In this round I calculated minimum direct gaps for 8 crystals with the rock-salt structure using PySCF with PBE+D3(BJ), and I list the values here. All structures were relaxed beforehand with PBEsol, and I kept them fixed for the calculations reported here. The mean atomic mass in the table is not a calculated result. It follows directly from the formula of each crystal.

| crystal | minimum direct gap (eV) | mean atomic mass (u) |
|---|---|---|
| BaS | 2.33 | 84.7 |
| CsCl | 5.09 | 84.2 |
| CaTe | 2.61 | 83.8 |
| AgCl | 3.19 | 71.7 |
| KCl | 5.23 | 37.3 |
| NaCl | 5.17 | 29.2 |
| KF | 6.27 | 29.0 |
| LiF | 9.22 | 13.0 |

I see a general tendency for a higher mean atomic mass to go with a smaller minimum direct gap. I note an exception in CsCl compared with CaTe: its mean atomic mass is higher (84.2 u versus 83.8 u), while its minimum direct gap is larger (5.09 eV versus 2.61 eV). I compared BaS and CsCl, whose mean atomic mass is almost the same at 84.7 u and 84.2 u. Their minimum direct gap, however, is clearly different, 2.33 eV for the first and 5.09 eV for the second. I find the largest minimum direct gap for LiF, at 9.22 eV, and the smallest minimum direct gap for BaS, at 2.33 eV.